Exercise on crystals that contain strontium: formation energy and band gap

The table below lists the formation energy and band gap of 13 crystals that contain strontium, all calculated with rev-vdW-DF2 in CP2K 2026.2.

<table>
<tr><th>crystal</th><th>formation energy (eV/atom)</th><th>band gap (eV)</th></tr>
<tr><td>Sr2Sn2As3Cl3 (Cm)</td><td>-1.1241</td><td>0.000</td></tr>
<tr><td>Sr2ZnAs2 (I4/mmm)</td><td>-0.8685</td><td>0.171</td></tr>
<tr><td>SrCaBr2Cl2 (R3m)</td><td>-2.4914</td><td>4.343</td></tr>
<tr><td>SrCN2 (R-3m)</td><td>-0.9527</td><td>2.965</td></tr>
<tr><td>Sr3MgSe4 (Pm-3m)</td><td>-1.8268</td><td>0.442</td></tr>
<tr><td>Sr2AlPd2 (Fdd2)</td><td>-0.6833</td><td>0.000</td></tr>
<tr><td>Sr2ZnN2 (I4/mmm)</td><td>-0.7433</td><td>0.711</td></tr>
<tr><td>Sr3Zr3In2C2 (P-4m2)</td><td>-0.0853</td><td>0.000</td></tr>
<tr><td>CsSrBrCl2 (P4mm)</td><td>-2.4279</td><td>4.498</td></tr>
<tr><td>SrCaBrCl3 (R3m)</td><td>-2.5730</td><td>4.623</td></tr>
<tr><td>BaSr4 (R-3m)</td><td>-0.0015</td><td>0.000</td></tr>
<tr><td>SrSnS3 (R3m)</td><td>-0.9359</td><td>0.223</td></tr>
<tr><td>SrMg3Se4 (Pm-3m)</td><td>-1.3328</td><td>0.978</td></tr>
</table>

No crystal in the table exceeds BaSr4 in formation energy (-0.0015 eV/atom), and none falls below SrCaBrCl3 (-2.5730 eV/atom). In most cases, the crystal with the larger band gap has the lower formation energy. A counterexample is found in Sr2ZnN2 and Sr2Sn2As3Cl3: 0.711 eV against 0.000 eV in band gap, so Sr2ZnN2 has the larger band gap, but -0.7433 eV/atom against -1.1241 eV/atom in formation energy, so its formation energy is higher. If we take only the 3 crystals that contain bromine, we find a mean formation energy of -2.4974 eV/atom, compared with -0.8554 eV/atom for all others.